# Computed density and volume per atom for a set of crystals that contain chlorine

Below we give the density and volume per atom for 9 crystals that contain chlorine, as calculated with PBE in the unnamed plane-wave code. We obtain the mean atomic mass from the chemical formula, not from the calculations.

| crystal | structure | density (g/cm³) | volume per atom (Å³) | mean atomic mass (u) |
|---|---|---|---|---|
| B3Cl2 | Cmmm | 1.989 | 17.25 | 20.67 |
| Al3Cl | Fm-3m | 2.506 | 19.28 | 29.10 |
| NaCl | I4_1md | 2.075 | 23.38 | 29.22 |
| NaCl | Cmmm | 1.783 | 27.21 | 29.22 |
| AlCl | Pmmn | 1.838 | 28.20 | 31.22 |
| SiCl3 | R-3 | 1.735 | 32.17 | 33.61 |
| CoCl | CsCl type | 5.419 | 14.46 | 47.19 |
| AgPbCl4 | P4/mmm | 4.822 | 26.22 | 76.14 |
| W2Cl3 | P-3m1 | 7.038 | 22.37 | 94.81 |

SiCl3 has the largest volume per atom in the table (32.17 Å³), and CoCl has the smallest volume per atom (14.46 Å³). The volume per atom and the density run in opposite directions: where the volume per atom is larger, the density is usually lower. Compared with B3Cl2, AgPbCl4 has a larger volume per atom (26.22 Å³ against 17.25 Å³), yet a higher density (4.822 g/cm³ against 1.989 g/cm³), contrary to the trend. AgPbCl4 takes up more volume per atom than B3Cl2 yet has the higher density. The reason is the mean atomic mass, 76.14 u for AgPbCl4 against 20.67 u for B3Cl2, because density is this mass divided by the volume per atom. PBE usually gives volumes slightly larger than measured, and so densities slightly too low.